Here we look at 16 films that contain oxygen. For each one, the table gives the ionisation energy, band gap and electron affinity as calculated with HSE06@PBE using GPAW. The structures used here were relaxed beforehand with a different method, PBEsol.

```
crystal           crystal structure    film  ionisation energy (eV)  band gap (eV)  electron affinity (eV)
GeO2(001)                  P4_12_12   9.0 Å                   9.432            3.8                   5.638
ZnWO4(001)                     P2/c   7.4 Å                   8.872            3.9                   4.981
SnO2(110)                    rutile  16.8 Å                   8.719            2.2                   6.502
CaSb2O6(11-20)                P-31m   5.3 Å                   8.645            3.6                   5.050
ZnGeO3(11-20)                   R-3   5.0 Å                   8.457            3.8                   4.699
BeO(11-20)                 wurtzite   4.0 Å                   8.274            6.9                   1.377
Li2TaNbO6(11-20)                R-3  10.3 Å                   8.186            5.1                   3.129
ZrGeO4(100)                    C2/m  16.9 Å                   8.068            5.3                   2.811
YTaO4(100)                     P2_1  15.3 Å                   7.985            4.8                   3.197
MgGeO3(100)                    Pnma   7.7 Å                   7.862            3.7                   4.193
Si2N2O(110)                  Cmc2_1  18.8 Å                   7.714            5.3                   2.420
LiIO3(10-10)                   P6_3   9.4 Å                   7.546            5.3                   2.277
Y2TeO6(10-11)                   R-3   9.8 Å                   7.334            4.7                   2.601
Na2ZnGeO4(110)               C222_1  10.9 Å                   6.839            4.4                   2.452
LiInO2(100)                I4_1/amd   6.5 Å                   6.575            3.2                   3.355
BaSr2O3(10-10)                P-3m1   9.6 Å                   3.794            1.8                   1.983
```

A quick scan shows that the ionisation energy ranges from 3.794 eV for BaSr2O3(10-10) up to 9.432 eV for GeO2(001). One trend stands out: when the ionisation energy is higher, the electron affinity is in most cases larger too. Exceptions do occur, such as BeO(11-20) compared with LiInO2(100). With 8.274 eV against 6.575 eV, BeO(11-20) has the higher ionisation energy, but its electron affinity (1.377 eV) is smaller than that of LiInO2(100) (3.355 eV).